Computed values of volume per atom, formation energy and Fermi velocity for crystals that contain platinum

Below are 10 crystals that contain platinum with their volume per atom, formation energy and Fermi velocity. All values are calculated, with optB86b-vdW in VASP.

| crystal | structure | volume per atom (Å³) | formation energy (eV/atom) | mean Fermi velocity (×10⁵ m/s) |
|---|---|---|---|---|
| Pt2Si | I4/mmm | 15.6 | -0.6683 | 10.6 |
| Pt2Si | antifluorite | 15.6 | -0.6520 | 5.0 |
| Ga2Pt | antifluorite | 17.7 | -0.5520 | 10.0 |
| AuPtSn2 | P-3m1 | 21.6 | -0.3817 | 7.4 |
| NiPt2Sn | P4/mmm | 15.3 | -0.3773 | 2.3 |
| Pt3Mo | I4/mmm | 15.2 | -0.2849 | 4.2 |
| PtMoGe | I4mm | 15.5 | -0.0819 | 4.4 |
| NiCu2Pt | P4/mmm | 12.4 | -0.0660 | 2.6 |
| CuPtIrRu | P3m1 | 14.0 | 0.0643 | 4.0 |
| NiPdPtRu | Pmmm | 13.7 | 0.1331 | 2.8 |

The formation energy of NiPdPtRu, 0.1331 eV/atom, is the highest in the table, and that of Pt2Si (I4/mmm), -0.6683 eV/atom, is the lowest. Crystals with a larger volume per atom mostly have a lower formation energy. I note AuPtSn2 and Pt2Si (I4/mmm) as one departure from the rule. The volume per atom of AuPtSn2 (21.6 Å³) is larger than that of Pt2Si (I4/mmm) (15.6 Å³), and still its formation energy, -0.3817 eV/atom, is higher than -0.6683 eV/atom. A mean formation energy of -0.1034 eV/atom is found for the 3 crystals that contain nickel, against -0.3652 eV/atom for the remaining ones. In volume per atom, Pt2Si (antifluorite) and PtMoGe are almost equal, at 15.6 Å³ and 15.5 Å³. In formation energy they are not, at -0.6520 eV/atom and -0.0819 eV/atom.